Calculations with PBE in FLEUR give the minimum direct gaps of the 11 crystals that contain indium collected in the table. Before these calculations, the structures were relaxed with r2SCAN. Note the difference in kind: the mean atomic mass comes from the formula, not from the calculations.

| crystal | mean atomic mass (u) | minimum direct gap (eV) |
|---|---|---|
| ScGaIn2N4 (Cm) | 50.04 | 1.53 |
| Cs2InAgF6 (Fm-3m) | 60.25 | 2.13 |
| InP (zinc blende) | 72.90 | 0.60 |
| InCuO2 (R-3m) | 52.59 | 0.75 |
| In2O3 (Pbcn) | 55.53 | 0.99 |
| InS (Pnnm) | 73.44 | 1.78 |
| YAlIn2N4 (Pmm2) | 50.19 | 0.37 |
| YAl3InN5 (Imm2) | 35.47 | 1.54 |
| AlGaIn6S8 (Amm2) | 65.13 | 0.90 |
| AlIn2P3 (P3m1) | 58.26 | 1.19 |
| AlIn2SbP2 (Imm2) | 73.39 | 0.30 |

Of all the crystals listed, Cs2InAgF6 has the largest minimum direct gap (2.13 eV) and AlIn2SbP2 the smallest (0.30 eV). Ordering the crystals by minimum direct gap does not bring any evident order to their mean atomic mass. The 3 crystals that contain phosphorus have a mean minimum direct gap of 0.70 eV, the others one of 1.25 eV. These calculations cannot tell us whether every crystal listed can be made in practice, and several exist only on paper.